# Worked example: ionisation energy and electron affinity of films with (11-20) faces

Here we look at 8 films with (11-20) faces. Their ionisation energy and electron affinity, given in the table, come from calculations with r2SCAN carried out in the unnamed code.

```
crystal           crystal structure    film  ionisation energy (eV)  electron affinity (eV)
Mn2ZnO6(11-20)                P-31m   9.6 Å                   6.957                     6.9
Si5C3(11-20)                   P3m1   6.3 Å                   4.786                     4.7
Al2In2P3N(11-20)               P3m1   5.8 Å                   5.567                     4.2
MgCd2O3(11-20)                 P3m1   5.2 Å                   5.590                     4.0
MgTe(11-20)               NiAs type   8.4 Å                   6.047                     3.7
In5Sb2P3(11-20)                 R3m   4.3 Å                   5.340                     3.6
Al2O3(11-20)                    R3m   9.0 Å                   6.961                     2.8
CdCN2(11-20)                   R-3m  12.3 Å                   5.077                     2.5
```

If we compare the ionisation energy with the electron affinity, no clear pattern emerges from these crystals. Of all the crystals in the table, Mn2ZnO6(11-20) has the largest electron affinity, 6.9 eV, and CdCN2(11-20) the smallest, 2.5 eV. Compare Mn2ZnO6(11-20) and Al2O3(11-20). Their ionisation energy is almost equal (6.957 eV and 6.961 eV), while the electron affinity is 6.9 eV for the first and 2.8 eV for the second.